# Ionisation energy and minimum direct gap in sheets that contain antimony, computed values

The table lists 8 sheets that contain antimony. For each one it gives the ionisation energy and minimum direct gap. All values were calculated with LDA in SIESTA.

```
crystal            form  ionisation energy (eV)  minimum direct gap (eV)
BiSbI6     single layer                     6.3                      2.4
BaSb2Te4   single layer                     5.5                      1.2
BiSbTeSe2      2 layers                     5.6                      0.6
BiSbTe2Se      2 layers                     5.2                      0.5
Sb4Te5Se       2 layers                     5.0                      0.4
SnSb2Te4       2 layers                     4.8                      0.3
NaSbTeSe   single layer                     4.9                      0.3
Sb2Te3         3 layers                     4.8                      0.3
```

Compare the minimum direct gap and ionisation energy columns. Mostly, where the minimum direct gap is larger, the ionisation energy is higher too. Take BaSb2Te4 and BiSbTeSe2. The minimum direct gap of BaSb2Te4 is larger (1.2 eV vs. 0.6 eV), but its ionisation energy is lower (5.5 eV vs. 5.6 eV). This goes against the trend. The mean minimum direct gap is 1.2 eV for the 3 crystals that contain bismuth. It is 0.5 eV for the remaining crystals.